Below are 9 crystals of space group Cm with their Young's modulus and minimum optical phonon frequency, each calculated with PET-OMat-S using UPET 0.3.1.

| crystal | Young's modulus (GPa) | min. optical phonon at Γ (cm⁻¹) |
|---|---|---|
| InAgSn | 18.1 | 34.6 |
| Cd3Cu3SeS5 | 38.2 | 36.7 |
| Zn3CdHgTe5 | 46.8 | 26.6 |
| GaIn7Sb7As | 49.4 | 23.9 |
| Al3Ga2Sb2As3 | 86.2 | 52.1 |
| Si5SnC4 | 147.5 | 78.2 |
| Sc2GaIn3N6 | 227.9 | 87.0 |
| ZrTi7N4 | 286.3 | 104.0 |
| Zr5Hf2CN6 | 349.1 | 103.5 |

In this table, ZrTi7N4 has the highest minimum optical phonon frequency, at 104.0 cm⁻¹, and GaIn7Sb7As the lowest, at 23.9 cm⁻¹. On the whole, a higher Young's modulus goes with a higher minimum optical phonon frequency, but not in every case. One exception is GaIn7Sb7As, with a Young's modulus of 49.4 GPa and a minimum optical phonon frequency of 23.9 cm⁻¹, compared with InAgSn, with a Young's modulus of 18.1 GPa and a minimum optical phonon frequency of 34.6 cm⁻¹. Its Young's modulus is higher, but its minimum optical phonon frequency is lower. Averaged over the 3 crystals that contain nitrogen, the minimum optical phonon frequency is 98.2 cm⁻¹. For the rest of the table it is 42.0 cm⁻¹. Whether all of these crystals can actually be made is not something these calculations tell us. Some exist only on paper.